# Calculated work function, density of states near the Fermi level, surface energy and mean nearest-neighbour distance for films with (11-20) faces

The table gives work function, density of states near the Fermi level, surface energy and mean nearest-neighbour distance of 6 films with (11-20) faces. These are calculated values, obtained with PW91 in SIESTA.

```
crystal	crystal structure	film	work function (eV)	DOS within 0.2 eV of the Fermi level (states/eV per atom)	surface energy (J/m²)	mean nearest-neighbour distance (Å)
IrRu(11-20)	R-3m	8.1 Å	4.4	1.356	3.1	2.599
Zr2CN(11-20)	R-3m	8.2 Å	2.7	0.273	3.0	2.223
CoCu(11-20)	WC type	3.7 Å	4.2	1.115	2.3	2.350
Ti(11-20)	P6/mmm	4.5 Å	3.4	2.239	2.0	2.653
Ti4PdSi(11-20)	P-6m2	4.5 Å	3.5	1.912	1.9	2.612
SiGe2Pb3(11-20)	P3m1	6.8 Å	4.1	0.402	0.4	2.731
```

Knowing the work function of a crystal in this table does not help predict its surface energy.